**Tabulated lattice thermal conductivity at 300 K and formation energy of crystals that contain zinc**

The following table contains calculated values of the lattice thermal conductivity at 300 K and formation energy for 11 crystals that contain zinc. The calculations were performed in VASP with r2SCAN.

```
crystal	structure	lattice thermal conductivity at 300 K (W/(m K))	formation energy (eV/atom)
Mg2ZnS3	P-3m1	2.22	-1.335
Zn2CdSe2S	Imm2	9.15	-0.841
ZnHgSeS	R3m	2.13	-0.535
CsZnAs	P-6m2	3.11	-0.569
MgZnO2	Pmmn	13.29	-2.301
MgZn2O3	P3m1	36.65	-2.071
Mg3Zn2O5	Immm	13.49	-2.448
NaZnP	P4/nmm	3.01	-0.529
MgZn2TeSe2	P3m1	8.10	-0.858
MgZn3O4	P-4m2	33.34	-1.967
ZnCN2	R-3m	5.26	-0.153
```

Of the crystals in the table, MgZn2O3 has the highest lattice thermal conductivity at 300 K, at 36.65 W/(m K), and ZnHgSeS has the lowest, at 2.13 W/(m K). As a rule, though not without exceptions, the crystals with the higher formation energy are those with the lower lattice thermal conductivity at 300 K. One exception is ZnCN2, compared with Mg2ZnS3. Although the formation energy of ZnCN2 is higher (-0.153 eV/atom against -1.335 eV/atom), its lattice thermal conductivity at 300 K (5.26 W/(m K)) is higher than that of Mg2ZnS3 (2.22 W/(m K)). For the 4 crystals in the table that contain oxygen, the mean lattice thermal conductivity at 300 K amounts to 24.19 W/(m K). The remaining crystals average 4.71 W/(m K).